Outward shift of the neighbours and maximum shift of a host atom in point defects in crystals that contain phosphorus

The table below lists 8 point defects in crystals that contain phosphorus. For each crystal it gives the outward shift of the neighbours and maximum shift of a host atom. All values were calculated with PBEsol in VASP.

| crystal | crystal structure | defect | mean outward shift of neighbours (Å) | max. shift of a host atom (Å) |
|---|---|---|---|---|
| In4AsPN2 | I-42m | As-on-P antisite, cell of 32 atoms | 0.06 | 0.062 |
| GaInBP3 | P3m1 | Ga-on-P antisite (next to 3 B), cell of 24 atoms | 0.14 | 0.138 |
| Al2Ga4P3N3 | P3m1 | Ga-on-P antisite (site 2 of 3), cell of 36 atoms | 0.05 | 0.197 |
| InPS4 | I-4 | In-on-P antisite, cell of 30 atoms | 0.39 | 0.449 |
| AlInP2 | P-4m2 | In-on-Al antisite, cell of 32 atoms | 0.13 | 0.135 |
| In4SbAsP2 | R3m | Sb-on-As antisite, cell of 32 atoms | 0.11 | 0.130 |
| In4Sb3P | P-43m | In vacancy, cell of 31 atoms | -0.43 | 0.530 |
| Al2GaInP4 | Pm | Al-on-In antisite, cell of 32 atoms | -0.14 | 0.140 |

We looked for a connection between the outward shift of the neighbours and the maximum shift of a host atom. In this table, none is clearly visible. The maximum shift of a host atom is largest for the In vacancy in In4Sb3P. Its value is 0.530 Å. The maximum shift of a host atom is smallest for the As-on-P antisite in In4AsPN2. Its value is 0.062 Å.